Crystals of space group Immm and their minimum optical phonon frequency, shear modulus and formation energy

Here we collect the minimum optical phonon frequency, shear modulus and formation energy of 7 crystals of space group Immm. The values come from calculations with PBEsol, run in GPAW. The mean atomic mass comes from the chemical formula, not from the calculations.

```
crystal    min. optical phonon at Γ (cm⁻¹)  mean atomic mass (u)  shear modulus (GPa)  formation energy (eV/atom)
K3Na2Cl5                              44.5                    34                   11                     -1.9270
Hf2GeSnO8                             47.2                    56                  101                     -2.5939
Mg4CdO5                              107.1                    29                   96                     -2.3729
K5Br2Cl3                              46.4                    46                    9                     -1.9449
Al2Cd                                 86.6                    55                   15                      0.1166
Cs2PtS2                               47.8                   105                   18                     -0.9730
Sc2InN3                              137.1                    41                  130                     -1.2904
```

- The lowest minimum optical phonon frequency belongs to K3Na2Cl5 (44.5 cm⁻¹). The highest belongs to Sc2InN3 (137.1 cm⁻¹).
- There is a trend between the shear modulus and the minimum optical phonon frequency. Crystals with a higher shear modulus mostly show a higher minimum optical phonon frequency.
- Hf2GeSnO8 and Al2Cd break the pattern. The shear modulus is 101 GPa for Hf2GeSnO8 and 15 GPa for Al2Cd. The minimum optical phonon frequency is 47.2 cm⁻¹ for Hf2GeSnO8 and 86.6 cm⁻¹ for Al2Cd, so that of Hf2GeSnO8 is lower.